For 13 point defects in crystals that contain phosphorus, the table gives the gap between filled and empty levels and change in volume per atom as calculated with HSE06 in the unnamed plane-wave code.

```
crystal     crystal structure                      defect  gap between filled and empty levels (eV)  change in volume (%)
Cu3PSe4                Pmn2_1                    8.33% Hg                                       0.0                  2.76
BP                   wurtzite  Sn-doped, cell of 72 atoms                                       0.0                  2.55
Ga3B4P7                 I-4m2                    6.67% Ge                                       0.0                 -0.15
Cd2Sn2Sb3P                 C2                    8.33% Bi                                       0.0                  1.70
Zn2PN3                 Cmc2_1                    6.25% Hg                                       3.7                  1.50
In7As4P3                   R3  Si-doped, cell of 28 atoms                                       0.0                  0.61
CdP2                   Pna2_1  Zn-doped, cell of 24 atoms                                       2.1                 -1.92
CdGeP2                  I-42d  Pb-doped, cell of 40 atoms                                       0.8                  1.73
Sr2ZnBiP               P2_1/m  Ge-doped, cell of 30 atoms                                       0.0                 -1.39
ZnSnP2                  I-42d                      10% Te                                       1.1                  2.48
CaP                     P-62m  As-doped, cell of 72 atoms                                       1.0                  0.25
InP                  wurtzite                    5.56% Sb                                       1.3                  1.74
KPH2O4                   Fdd2  Si-doped, cell of 32 atoms                                       2.2                  2.83
```

No clear connection between the change in volume per atom and the gap between filled and empty levels can be seen here.